### Density and volume per atom of crystals of space group P4/mmm

Below are 16 crystals of space group P4/mmm. Their density and volume per atom come from calculations with LDA in Quantum ESPRESSO 7.5.

| crystal | density (g/cm³) | volume per atom (Å³) |
|---|---|---|
| ZnPt5Si | 17.4 | 14.6 |
| Sc3GaN4 | 5.1 | 10.5 |
| Ca2TaBiO6 | 6.6 | 14.3 |
| Cd2SeS | 6.8 | 20.4 |
| BaZr2PbO6 | 7.3 | 14.1 |
| CaMg2AsN | 3.6 | 16.3 |
| BaSrO2 | 5.8 | 18.5 |
| ScMn2CrN | 6.7 | 11.0 |
| Ga2CoNi | 9.5 | 11.3 |
| Li2IBr | 4.2 | 21.8 |
| Ta3AlRu2 | 13.7 | 15.6 |
| Al2Pt | 8.1 | 17.0 |
| AlCu | 6.0 | 12.5 |
| Al2AsP | 4.0 | 16.6 |
| RhIr | 18.1 | 13.6 |
| HfTiPb2O6 | 9.6 | 12.7 |

Of all the crystals, Li2IBr has the largest volume per atom (21.8 Å³). Sc3GaN4 has the smallest volume per atom (10.5 Å³). For these crystals, the density does not follow the volume per atom in any clear way.

Density equals mean atomic mass divided by volume per atom. The mass is in u and the volume in Å³. Multiplying by 1.6605 gives g/cm³. Taking only the 3 crystals that contain nitrogen, the mean volume per atom is 12.6 Å³. Taking all the others, it is 15.6 Å³.